The table below lists the volume per atom, formation energy and maximum atomic spin moment of 7 crystals that contain fluorine, calculated with PBE+U in VASP 6.6.1. Note on the mean atomic mass: it follows from the composition and is not an output of the calculations.

| crystal | structure | volume per atom (Å³) | formation energy (eV/atom) | mean atomic mass (u) | max. spin moment of an atom (μB) |
|---|---|---|---|---|---|
| CsZrMnF7 | Cmcm | 16.4 | −3.617 | 41.21 | 4.7 |
| K2VMnF8 | P2/c | 15.3 | −3.084 | 28.00 | 3.9 |
| Li3Fe2F7 | C2/c | 11.4 | −2.860 | 22.12 | 3.8 |
| NaLiNiF4 | P4_122 | 12.3 | −2.764 | 23.52 | 1.8 |
| RbMnZn3F9 | P-6c2 | 19.3 | −2.718 | 36.25 | 4.7 |
| Rb2MnHgF6 | I4/mmm | 17.8 | −2.639 | 54.05 | 4.6 |
| CoCu2O2F | P-3m1 | 10.4 | −1.011 | 39.50 | 2.6 |

At 19.3 Å³, the volume per atom of RbMnZn3F9 is the largest in the set. At the other end, CoCu2O2F has a volume per atom of 10.4 Å³. On the whole, the volume per atom tends to rise with the maximum atomic spin moment. Compare CsZrMnF7 with Rb2MnHgF6: the former has the larger maximum atomic spin moment, at 4.7 μB against 4.6 μB, but its volume per atom of 16.4 Å³ is smaller than the 17.8 Å³ of Rb2MnHgF6. Averaged over the 4 crystals that contain manganese, the volume per atom is 17.2 Å³. The remaining crystals average 11.4 Å³.